**A computational survey of maximum atomic spin moment and volume per atom in crystals that contain magnesium**

Calculated values of the maximum atomic spin moment and volume per atom are presented for 8 crystals that contain magnesium. The calculations were carried out with Quantum ESPRESSO at the PBEsol level.

```
crystal	structure	max. spin moment of an atom (μB)	volume per atom (Å³)
Mg4OsN4	P-43m	0.66	12.397
MgNiO2	R-3m	1.54	9.109
MgMnO3	I4/mcm	2.17	9.376
Mg2Cd3Co3O8	Pm	2.40	12.995
Mg2ZnCoF8	P-1	2.55	11.245
MgZn2CoF8	P-1	2.56	11.402
Mg2Cr2P2BrCl	Cmm2	3.20	23.307
Mg3Mn4O7	Immm	3.90	10.015
```

Values of the maximum atomic spin moment range from 0.66 μB for Mg4OsN4 to 3.90 μB for Mg3Mn4O7. The maximum atomic spin moment and the volume per atom do not appear to be related in any systematic way here.